# Properties of crystals that contain lithium: volume per atom and minimum direct gap

Listed here are 14 crystals that contain lithium with their volume per atom and minimum direct gap. The values were calculated with PBE, using VASP. The mean atomic mass requires no calculation beyond the formula itself.

| crystal | structure | volume per atom (Å³) | mean atomic mass (u) | minimum direct gap (eV) |
|---|---|---|---|---|
| LiInTe2 | I4/mcm | 29.9 | 94 | 0.58 |
| Li2CdSiTe4 | I-4 | 31.7 | 83 | 1.73 |
| LiAg3O2 | Ibam | 14.5 | 60 | 0.76 |
| Na3Li2Ag3Se4 | Cm | 24.2 | 60 | 0.39 |
| Li2P2Te3S3 | Cm | 29.4 | 55 | 1.30 |
| LiTaO3 | P4/mbm | 11.6 | 47 | 2.74 |
| LiNbN2 | R-3m | 10.5 | 32 | 1.37 |
| LiNbO3 | Pnma | 10.7 | 30 | 2.22 |
| LiGaO2 | P6_3/mmc | 11.2 | 27 | 2.81 |
| Li2Al3CuO6 | C2/m | 9.3 | 21 | 2.68 |
| LiScN2O7 | C2 | 10.3 | 17 | 2.28 |
| Na7LiB4O10 | P1 | 11.6 | 17 | 3.74 |
| NaLi2F3 | I4/mmm | 10.2 | 16 | 7.33 |
| Li2H2NCl | Pm | 10.6 | 11 | 2.97 |

The minimum direct gap ranges from 0.39 eV for Na3Li2Ag3Se4 to 7.33 eV for NaLi2F3. The minimum direct gap and the mean atomic mass broadly move in opposite directions: where the former is larger, the latter is usually lower. One exception is LiGaO2: its minimum direct gap of 2.81 eV is larger than the 2.28 eV of LiScN2O7, but its mean atomic mass, 27 u, is higher than that of LiScN2O7, 17 u. Splitting the table gives a mean minimum direct gap of 3.82 eV for the 3 crystals that contain sodium and of 1.95 eV for all others.